Here we look at 10 films with (100) faces. For each one, the work function, density of states near the Fermi level and mean nearest-neighbour distance were calculated with r2SCAN, using the unnamed plane-wave code.

| crystal | crystal structure | film | work function (eV) | DOS within 0.2 eV of the Fermi level (states/eV per atom) | mean nearest-neighbour distance (Å) |
|---|---|---|---|---|---|
| Ta6Nb(100) | C2/m | 10.3 Å | 4.13 | 1.23 | 2.76 |
| BaPtSi3(100) | I4mm | 4.4 Å | 3.41 | 0.51 | 2.62 |
| YPd2Ge2(100) | I4/mmm | 8.4 Å | 4.33 | 0.55 | 2.57 |
| Al4CoNiRu2(100) | I4/mmm | 6.2 Å | 4.88 | 0.64 | 2.48 |
| ThOsSi3(100) | I4mm | 6.3 Å | 4.14 | 0.33 | 2.50 |
| LaMg4ScZn4(100) | – | 9 Å, Sc at the surface | 3.61 | 0.67 | 2.69 |
| ThAu2Si2(100) | I4/mmm | 6.5 Å | 4.41 | 0.50 | 2.60 |
| LaYMg4Zn4(100) | – | 9 Å, Y at the surface | 3.55 | 0.67 | 2.72 |
| LaMg2Zn2(100) | – | 9 Å, La at the surface | 3.33 | 0.76 | 2.73 |
| RuB2(100) | Pmmn | 10.0 Å | 5.00 | 0.27 | 1.90 |

As a rule, crystals with a higher density of states near the Fermi level also have a larger mean nearest-neighbour distance, though there are exceptions. Compared with ThAu2Si2(100), Al4CoNiRu2(100) has the higher density of states near the Fermi level (0.64 states/eV per atom against 0.50 states/eV per atom), yet its mean nearest-neighbour distance of 2.48 Å is smaller than the 2.60 Å of ThAu2Si2(100).

The highest density of states near the Fermi level in this table is that of Ta6Nb(100), 1.23 states/eV per atom, while the lowest is that of RuB2(100), 0.27 states/eV per atom. Splitting the table in two is useful here: the 3 crystals that contain silicon average 0.45 states/eV per atom in density of states near the Fermi level, and the others average 0.68 states/eV per atom.